Calculated maximum atomic spin moment and maximum gap near the Fermi level across point defects in crystals that contain sulfur

We computed maximum atomic spin moment and maximum gap near the Fermi level with r2SCAN+rVV10 in VASP for 6 point defects in crystals that contain sulfur, and the table gives the results. The structures used here had already been relaxed with r2SCAN+D3(BJ).

| crystal | crystal structure | defect | max. spin moment of an atom (μB) | max. gap near the Fermi level (eV) |
|---|---|---|---|---|
| BiSBr | Pnma | Se-doped, cell of 24 atoms | 0.485 | 1.2 |
| Ga3InS4 | P3m1 | P-doped, cell of 32 atoms | 0.181 | 1.1 |
| GeS2 | P4_2/nmc | Bi-doped, cell of 24 atoms | 0.177 | 0.9 |
| SbSI | Pnma | Sb-on-S antisite, cell of 24 atoms | 0.163 | 0.9 |
| BiSI | Pnma | Bi-on-S antisite, cell of 24 atoms | 0.250 | 0.9 |
| Sb2S3 | Pnma | Bi-doped, cell of 40 atoms | 0.359 | 0.4 |

For the maximum atomic spin moment, the extremes are Se-doped BiSBr (0.485 μB) and the Sb-on-S antisite in SbSI (0.163 μB). In this table, the maximum atomic spin moment and the maximum gap near the Fermi level show no clear relation to each other.